We ran r2SCAN calculations in the unnamed code for 19 point defects in crystals that contain vanadium. The table gives the resulting density of states near the Fermi level and outward shift of the neighbours for each of them.

| crystal | crystal structure | defect | DOS within 0.4 eV of the Fermi level (states/eV per atom) | mean outward shift of neighbours (Å) |
|---|---|---|---|---|
| V5Mo | P-3m1 | Mo vacancy, cell of 35 atoms | 1.385 | -0.138 |
| V15Ru | Pm-3m | V vacancy (site 2 of 4), cell of 31 atoms | 1.341 | -0.101 |
| TaV2 | cubic Laves | V vacancy, cell of 23 atoms | 1.132 | -0.142 |
| V4W3 | I4/mmm | V vacancy (site 2 of 2), cell of 34 atoms | 1.011 | -0.071 |
| VNi2 | Immm | Ni vacancy, cell of 26 atoms | 0.840 | -0.022 |
| V5P3N | P6_3/mcm | V vacancy (8-fold site), cell of 35 atoms | 0.754 | -0.076 |
| V3Mo5 | Im-3m | Mo vacancy (next to 8 Mo), cell of 31 atoms | 0.751 | -0.062 |
| TiVSi2 | Pmmm | Ti-on-V antisite, cell of 32 atoms | 0.618 | 0.037 |
| V2Mo8Si3Ge3 | C2 | Mo vacancy (13-fold site), cell of 31 atoms | 0.614 | -0.029 |
| ZrVP | Pnma | V-on-P antisite, cell of 24 atoms | 0.568 | 0.030 |
| V3Al2WC2 | P3m1 | V-on-Al antisite (next to 6 Al, 3 V and 3 W), cell of 32 atoms | 0.557 | 0.001 |
| TiV3Al2C2 | P3m1 | Al-on-V antisite (site 1 of 3), cell of 32 atoms | 0.471 | 0.050 |
| TaNb2VC3 | R3m | Nb vacancy (3-fold site), cell of 27 atoms | 0.440 | 0.009 |
| VSi2 | P6_422 | V vacancy, cell of 26 atoms | 0.400 | -0.031 |
| ZrVC2 | P4/mmm | C vacancy (next to 4 V and 2 Zr), +1.5% biaxial strain in the (001) plane, cell of 31 atoms | 0.382 | 0.174 |
| Ta2VB6 | R-3m | Ta-on-V antisite, cell of 36 atoms | 0.356 | 0.029 |
| VWSi2Ge2 | Amm2 | Si-on-W antisite, cell of 36 atoms | 0.287 | 0.041 |
| NbV3O8 | Cmmm | O vacancy (site 3 of 3), cell of 23 atoms | 0.274 | 0.282 |
| Ta3Nb4VN8 | Cm | Nb vacancy (site 2 of 4), cell of 31 atoms | 0.207 | 0.094 |

Among these crystals, the O vacancy in NbV3O8 has the largest outward shift of the neighbours, at 0.282 Å, while the V vacancy in TaV2 has the smallest outward shift of the neighbours, at -0.142 Å. Crystals with a higher density of states near the Fermi level mostly have a smaller outward shift of the neighbours, though the trend is not strict. Compare the Ti-on-V antisite in TiVSi2 with the V vacancy in VSi2: the density of states near the Fermi level is higher for the Ti-on-V antisite in TiVSi2 (0.618 states/eV per atom against 0.400 states/eV per atom), while the outward shift of the neighbours is larger (0.037 Å against -0.031 Å). Averaged over the 3 crystals that contain niobium, the outward shift of the neighbours is 0.128 Å. For the others it is -0.019 Å.